The table lists the calculated change in volume per atom and distance to the site's neighbours of 18 point defects in crystals that contain hafnium. All values were obtained with MACE-MPA-0 in MACE.

```
crystal     crystal structure                                           defect  change in volume (%)  mean distance to neighbours (Å)
Hf2Ti3C2N3                 Cm                                           25% Si                   5.1                             2.42
Hf4CN2                  I-4m2                       As-doped, cell of 35 atoms                   3.8                             2.50
ZrHf2Ti3N6               P2/m                                          8.33% S                   3.5                             2.43
ZrHfSi2O8               I-4m2                       Ge-doped, cell of 36 atoms                   1.3                             1.74
HfTiN2                 P4/mmm                                            25% C                   1.0                             2.21
Hf4Al3                 P6/mmm  6.25% Y, +3% biaxial strain in the (0001) plane                   0.7                             2.73
Hf2Nb3WN6                P3m1                       Ta-doped, cell of 48 atoms                   0.7                             2.17
Hf2Ti3CN4                R-3m                                           25% Zr                   0.6                             2.29
Hf4Nb2CN5               P-3m1                                            20% O                   0.5                             2.33
HfAl3                  I4/mmm                                           25% Zr                   0.3                             2.89
HfSO                    P2_13                       Cl-doped, cell of 24 atoms                   0.2                             2.90
HfNi2Si2               I4/mmm                       Co-doped, cell of 25 atoms                  -0.1                             2.25
ScHfCN                    R3m                                            25% O                  -0.5                             2.32
Zr2Hf5N7                 Immm                                           10% Ta                  -0.5                             2.29
CaMg4Hf                 P-6m2                                            25% Y                  -0.9                             3.52
HfSi7C8                    Pm                                          12.5% N                  -1.1                             1.97
HfWN2                   P-6m2                        V-doped, cell of 36 atoms                  -1.5                             2.27
HfSn3O8                  P2/m                       Ga-doped, cell of 24 atoms                  -1.8                             2.02
```

In the table, the change in volume per atom of Hf2Ti3C2N3 with 25% Si (5.1 %) is the largest, and that of Ga-doped HfSn3O8 (-1.8 %) the smallest. Ordering the crystals by distance to the site's neighbours gives no recognisable order in the change in volume per atom.